The data cover 14 films with (0001) faces. For each one the table gives the band gap and ionisation energy. We calculated them with PBE0@PBE, using GPAW 26.7.0. The crystal structures were relaxed with PBE before these calculations.

| crystal | crystal structure | film | band gap (eV) | ionisation energy (eV) |
|---|---|---|---|---|
| Al2O3(0001) | R-3c | 6.6 Å | 7.344 | 8.565 |
| SiO2(0001) | P3_121 | 9.2 Å | 6.271 | 10.171 |
| MgSiO3(0001) | R-3 | 9.2 Å | 6.234 | 6.862 |
| La2O3(0001) | P-3m1 | 6.2 Å | 6.136 | 7.139 |
| AlGaO3(0001) | R-3 | 17.9 Å | 6.086 | 8.220 |
| Si2SO3(0001) | – | 7 Å, S at the surface | 4.848 | 8.362 |
| Ga2O3(0001) | R-3c | 4.5 Å | 4.678 | 7.889 |
| Si2SeO3(0001) | – | 7 Å, Se at the surface | 4.257 | 7.565 |
| YIn3O6(0001) | – | 10 Å, Y at the surface | 3.925 | 5.291 |
| GaInO3(0001) | R-3 | 9.5 Å | 3.915 | 7.978 |
| Ge15P2N18(0001) | – | 8 Å, P at the surface | 2.807 | 6.969 |
| SiGe(0001) | R-3m | 6.5 Å, H-capped | 2.669 | 5.492 |
| Li3Sb(0001) | P6_3/mmc | 4.2 Å | 2.400 | 3.771 |
| K3P(0001) | P6_3/mmc | 15.2 Å | 1.392 | 2.922 |

Sorting by band gap roughly sorts by ionisation energy too. Crystals with a larger band gap mostly have a higher ionisation energy. The trend does not hold for MgSiO3(0001) and GaInO3(0001). Band gap: 6.234 eV for MgSiO3(0001), 3.915 eV for GaInO3(0001). Ionisation energy: 6.862 eV for MgSiO3(0001), 7.978 eV for GaInO3(0001). So MgSiO3(0001) has the larger band gap, but its ionisation energy is lower. SiO2(0001) has the highest ionisation energy in the table, 10.171 eV. K3P(0001) has the lowest ionisation energy, 2.922 eV.